For 7 crystals of four elements, the density and mean nearest-neighbour distance were calculated with PET-OMat-S+D3(BJ), using UPET 0.3.1. The results are collected in the table that follows. The mean atomic mass in the table is not a result of the calculations. It follows directly from the chemical formula.

```
crystal      structure  mean atomic mass (u)  density (g/cm³)  mean nearest-neighbour distance (Å)
Cs2LiSbCl6       Fm-3m                 60.72            3.515                                 2.81
Cs2SnPbBr6        P4/m                107.12            4.505                                 3.10
Al2InBAs4           Pm                 59.91            4.637                                 2.30
Zr2SiGeO8          I-4                 34.26            5.554                                 1.79
Ba2ZrTiO6         Pmm2                 50.97            6.014                                 2.15
InSb3Te3Se3        R3m                109.98            6.386                                 2.91
In2Sb2Te5Se         P1                119.01            6.632                                 2.91
```

As a rule, though not without exceptions, the mean atomic mass rises with the mean nearest-neighbour distance. One departure from the rule concerns Cs2SnPbBr6 and In2Sb2Te5Se. Although Cs2SnPbBr6 has the larger mean nearest-neighbour distance (3.10 Å, compared with 2.91 Å), its mean atomic mass of 107.12 u is lower than the 119.01 u of In2Sb2Te5Se. The spread in mean nearest-neighbour distance is bounded by Zr2SiGeO8, at 1.79 Å, and Cs2SnPbBr6, at 3.10 Å.